Computed values of Debye temperature and entropy at 298 K for crystals that contain aluminium

The Debye temperature and entropy at 298 K of 9 crystals that contain aluminium were obtained from PET-OMAD-S calculations run in UPET 0.3.1, and the results are tabulated here. No calculation was needed for the mean atomic mass, which followed from the formula.

\begin{tabular}{lrrrr}
\hline
crystal & structure & mean atomic mass (u) & elastic Debye temperature (K) & entropy at 298 K (J/(K·mol of atoms)) \\
\hline
Al6PN5 & P31m & 21.9 & 795 & 12.62 \\
TaAl2B6 & R-3m & 33.3 & 753 & 13.83 \\
AlB3P4 & P3m1 & 22.9 & 759 & 15.07 \\
AlBP2 & R3m & 24.9 & 647 & 16.58 \\
Al2InCu3O6 & C2/m & 38.0 & 496 & 19.48 \\
Al4SbAs2P & R3m & 51.3 & 351 & 27.69 \\
Al3InAs4 & R3m & 61.9 & 313 & 30.91 \\
AlAg & Pmmn & 67.4 & 337 & 33.68 \\
AlGa2Sb3 & I-4m2 & 88.6 & 249 & 37.13 \\
\hline
\end{tabular}

- Where the Debye temperature was higher, the entropy at 298 K was usually lower.
- The tendency did not hold for AlB3P4 and TaAl2B6. AlB3P4 had a Debye temperature of 759 K and an entropy at 298 K of 15.07 J/(K·mol of atoms), while TaAl2B6 had 753 K and 13.83 J/(K·mol of atoms), so the higher Debye temperature came with the higher entropy at 298 K.
- The highest entropy at 298 K in the table, 37.13 J/(K·mol of atoms), was found for AlGa2Sb3. The lowest, 12.62 J/(K·mol of atoms), was found for Al6PN5.